**Calculated band gap and minimum optical phonon frequency for crystals of space group I-4m2**

The table below lists the band gap and minimum optical phonon frequency of 17 crystals of space group I-4m2, all calculated with PBE in CP2K 2026.2.

```
crystal     band gap (eV)  min. optical phonon at Γ (cm⁻¹)
Si2Pb               0.000                               43
Cd3Se2S             0.603                               41
YGeSbS4             0.201                             -136
AlIn2N3             0.412                              102
Si5Ge               0.602                              113
Y2TeSe2             0.414                               11
Si3GeSn2            0.199                               65
Al2GaSb3            0.594                               25
Al2InSb3            0.557                               45
AlGa2As2N           0.000                               83
Si5Ge2C3            0.000                               82
TiSnS4              0.335                              -81
AlIn2Sb3            0.000                               39
PdPtSi              0.000                              169
GeBi2Te2S2          0.000                             -157
LaPdRuSn2           0.000                               71
AlGa2As2P           1.020                             -108
```

For minimum optical phonon frequency, the extremes are PdPtSi at 169 cm⁻¹ and GeBi2Te2S2 at -157 cm⁻¹, the former being the highest and the latter the lowest in the set. Sorting by minimum optical phonon frequency does not bring the band gap into any recognisable order here. As is usual with PBE, the band gaps here are likely smaller than measured ones. A minus sign on a phonon frequency in this table marks it as imaginary, and a structure with such a frequency is not stable in this form. A caution: some of these crystals exist only on paper, and calculations like these cannot show whether they can be made.